### Calculated band gaps of crystals of three elements

Calculations with r2SCAN, carried out in Quantum ESPRESSO 7.5, provided the band gaps of the 12 crystals of three elements given in the table. Structural relaxation was carried out with PBEsol before the calculations reported here. The column for the mean atomic mass contains no calculated results, since this quantity is determined by the formula.

```
crystal                    band gap (eV)  mean atomic mass (u)
VMoN2 (P3m1)                         0.0                 43.73
MgZn2Ag (Heusler)                    0.0                 65.73
ScNi4N5 (P4/mmm)                     0.0                 34.98
ZrTaC2 (P-3m1)                       0.0                 74.05
ZnMoO3 (R-3)                         0.0                 41.87
MnHgS2 (P3m1)                        0.2                 79.91
ZnCdO2 (P-4m2)                       0.3                 52.45
MgZn3O4 (P3m1)                       1.7                 35.56
NaNbO3 (cubic perovskite)            2.1                 32.78
MgZnO2 (Pmc2_1)                      2.7                 30.42
NaNO3 (R-3c)                         3.6                 17.00
YAlO3 (R-3c)                         5.8                 32.78
```

In general, a higher mean atomic mass is accompanied by a smaller band gap. One deviation from the trend is found when ZnCdO2 is compared with ScNi4N5: with a higher mean atomic mass (52.45 u against 34.98 u), ZnCdO2 nevertheless has a band gap that is larger (0.3 eV against 0.0 eV). Among the crystals in the table, 7 contain oxygen. Their mean band gap is 2.3 eV, while that of the others is 0.0 eV.